## Films with (100) faces and their calculated density of states near the Fermi level, surface energy and work function

Calculated density of states near the Fermi level, surface energy and work function for 8 films with (100) faces are given in the table. The calculations used PBEsol as implemented in the unnamed plane-wave code.

| crystal | crystal structure | film | DOS within 0.2 eV of the Fermi level (states/eV per atom) | surface energy (J/m²) | work function (eV) |
|---|---|---|---|---|---|
| Zr2WSi2(100) | P4/mbm | 13.3 Å | 0.7 | 2.740 | 4.0 |
| ZrNi2Si2(100) | I4/mmm | 11.2 Å | 0.8 | 2.521 | 4.7 |
| W3Si5Ge(100) | Fmm2 | 4.6 Å | 0.7 | 2.370 | 4.6 |
| CoGe(100) | C2/m | 11.4 Å | 0.7 | 2.004 | 4.6 |
| ThNi2P2(100) | P4/nmm | 10.2 Å | 0.5 | 1.439 | 4.0 |
| Ca2CuO3(100) | Immm | 6.5 Å | 0.3 | 1.393 | 2.8 |
| ZrPtGe2(100) | Pmn2_1 | 4.1 Å | 0.5 | 1.302 | 4.5 |
| La2Ni2Sn(100) | P4/mbm | 11.2 Å | 0.6 | 1.200 | 2.5 |

Of the crystals listed, ZrNi2Si2(100) has the largest work function, at 4.7 eV, while La2Ni2Sn(100) has the smallest, at 2.5 eV. On the whole, the density of states near the Fermi level follows the work function: where the work function is larger, the density of states near the Fermi level is usually higher too.

An exception is ThNi2P2(100): its work function (4.0 eV) is larger than that of La2Ni2Sn(100) (2.5 eV), yet its density of states near the Fermi level (0.5 states/eV per atom) is lower than that of La2Ni2Sn(100) (0.6 states/eV per atom). For the 3 crystals that contain germanium, the work function averages 4.6 eV. The remaining crystals average 3.6 eV.